Crystals that contain tungsten and their calculated density, transverse speed of sound and bulk modulus

The entries in the table are the density, transverse speed of sound and bulk modulus of 8 crystals that contain tungsten, computed with MACE-MPA-0 in MACE 0.3.16.

| crystal | density (g/cm³) | transverse speed of sound (km/s) | bulk modulus (GPa) |
|---|---|---|---|
| Ta2CoW (Heusler) | 15.998 | 2.3 | 250 |
| TiTaWN3 (P-62m) | 12.035 | 2.5 | 282 |
| MgZnW2O8 (P2) | 7.008 | 2.9 | 131 |
| Zr4W3MoSi8 (Pm) | 8.050 | 3.1 | 180 |
| WMo3 (C2/m) | 12.421 | 3.1 | 325 |
| ZrNbWN3 (I4mm) | 9.923 | 3.3 | 335 |
| Zr3Ti3WN7 (Cm) | 7.618 | 3.6 | 241 |
| NbWSi4 (P4/mmm) | 7.668 | 4.5 | 246 |

The bulk modulus and the density go roughly hand in hand: a higher bulk modulus usually comes with a higher density. ZrNbWN3 and Ta2CoW show that the rule can fail. The bulk modulus is higher for ZrNbWN3 (335 GPa) than for Ta2CoW (250 GPa), whereas the density is lower for ZrNbWN3 (9.923 g/cm³) than for Ta2CoW (15.998 g/cm³).